We run the unnamed code with PBEsol on 9 crystals of space group P-42m and report their calculated electronic permittivity, formation energy, density and band gap in the table.

```
crystal,electronic relative permittivity,formation energy (eV/atom),density (g/cm³),band gap (eV)
LiTaCu2S4,5.002,-0.812,4.146,1.88
HfGe3O8,5.200,-2.012,7.273,1.70
HfSn3O8,5.329,-2.080,8.119,1.75
Al2GaInN4,5.716,-0.820,5.170,1.88
LiTaCu2Se4,5.769,-0.644,5.423,1.50
CaAl2Te4,6.227,-0.625,4.002,1.16
HfTi3O8,7.126,-3.145,6.254,2.48
LiTaCu2Te4,7.743,-0.340,6.203,1.00
Al2CdTe4,8.439,-0.394,5.073,1.45
```

Crystals with a larger band gap mostly have a lower formation energy. An exception is LiTaCu2S4, whose band gap of 1.88 eV is larger than that of HfGe3O8 (1.70 eV), while its formation energy, -0.812 eV/atom, is higher than that of HfGe3O8, -2.012 eV/atom. Along the series LiTaCu2S4 -0.812 eV/atom, LiTaCu2Se4 -0.644 eV/atom, LiTaCu2Te4 -0.340 eV/atom, the formation energy rises at each step down the group.

These results leave open whether all of the crystals can be made. Several exist only on paper.